# Poisson's ratio and elastic constant C44 for crystals that contain palladium

This table holds 14 crystals that contain palladium. Its columns give the Poisson's ratio and elastic constant C44. All values came from PBE calculations in Quantum ESPRESSO.

<table>
<tr><th>crystal</th><th>Poisson's ratio</th><th>C44 (GPa)</th></tr>
<tr><td>FePd3 (Cu3Au type)</td><td>0.3236</td><td>93.8</td></tr>
<tr><td>Be5Pd (F-43m)</td><td>0.1621</td><td>123.1</td></tr>
<tr><td>MnPd (P4/mmm)</td><td>0.3312</td><td>82.8</td></tr>
<tr><td>BePd (CsCl type)</td><td>0.3352</td><td>78.4</td></tr>
<tr><td>MnFePd6 (Fm-3m)</td><td>0.3247</td><td>93.1</td></tr>
<tr><td>ScZnAlPd (F-43m)</td><td>0.3582</td><td>57.5</td></tr>
<tr><td>Al2Pd (antifluorite)</td><td>0.3631</td><td>37.7</td></tr>
<tr><td>AuPd3 (Cu3Au type)</td><td>0.3676</td><td>70.6</td></tr>
<tr><td>CaPd (CsCl type)</td><td>0.3342</td><td>26.6</td></tr>
<tr><td>CuPd (CsCl type)</td><td>0.3669</td><td>94.7</td></tr>
<tr><td>CaPd2 (cubic Laves)</td><td>0.3235</td><td>46.7</td></tr>
<tr><td>PdAs2 (Pa-3)</td><td>0.3170</td><td>33.7</td></tr>
<tr><td>CaPdBr6 (R-3)</td><td>0.3056</td><td>12.4</td></tr>
<tr><td>BePdF6 (R-3)</td><td>0.2045</td><td>52.9</td></tr>
</table>

We looked for a link between Poisson's ratio and elastic constant C44. The table showed none that was clear. A similar Poisson's ratio did not mean a similar elastic constant C44. MnFePd6 and CaPd2 had Poisson's ratio values of 0.3247 and 0.3235, but elastic constant C44 values of 93.1 GPa and 46.7 GPa. The Poisson's ratio was highest for AuPd3 (0.3676) and lowest for Be5Pd (0.1621). The 3 crystals that contain beryllium had a mean Poisson's ratio of 0.2339. The others averaged 0.3378.